# Density of states near the Fermi level and defect formation energy for a set of platinum interstitials

For 6 platinum interstitials, density of states near the Fermi level and defect formation energy were computed with the unnamed code at the PBEsol level and are collected below.

<table>
<tr><th>crystal</th><th>crystal structure</th><th>defect</th><th>DOS within 0.4 eV of the Fermi level (states/eV per atom)</th><th>defect formation energy (eV)</th></tr>
<tr><td>SrPt3P</td><td>P4/nmm</td><td>Pt interstitial, cell of 31 atoms</td><td>0.316</td><td>1.16</td></tr>
<tr><td>PdPtSiGe</td><td>Pmc2_1</td><td>Pt interstitial, cell of 33 atoms</td><td>0.272</td><td>1.29</td></tr>
<tr><td>GaPt5P</td><td>P4/mmm</td><td>Pt interstitial, cell of 29 atoms</td><td>0.341</td><td>3.06</td></tr>
<tr><td>Ga7Pt3</td><td>Im-3m</td><td>Pt interstitial, cell of 41 atoms</td><td>0.263</td><td>0.53</td></tr>
<tr><td>BaPtSi3</td><td>I4mm</td><td>Pt interstitial, cell of 26 atoms</td><td>0.310</td><td>1.11</td></tr>
<tr><td>NiPtSi2</td><td>Pmc2_1</td><td>Pt interstitial, cell of 33 atoms</td><td>0.262</td><td>0.57</td></tr>
</table>

A higher density of states near the Fermi level mostly goes with a higher defect formation energy, though not in every case. This does not hold for the Pt interstitial in SrPt3P and the Pt interstitial in PdPtSiGe: the Pt interstitial in SrPt3P has the higher density of states near the Fermi level (0.316 states/eV per atom against 0.272 states/eV per atom), but its defect formation energy is lower (1.16 eV against 1.29 eV). Defect formation energies range from 0.53 eV for the Pt interstitial in Ga7Pt3 to 3.06 eV for the Pt interstitial in GaPt5P.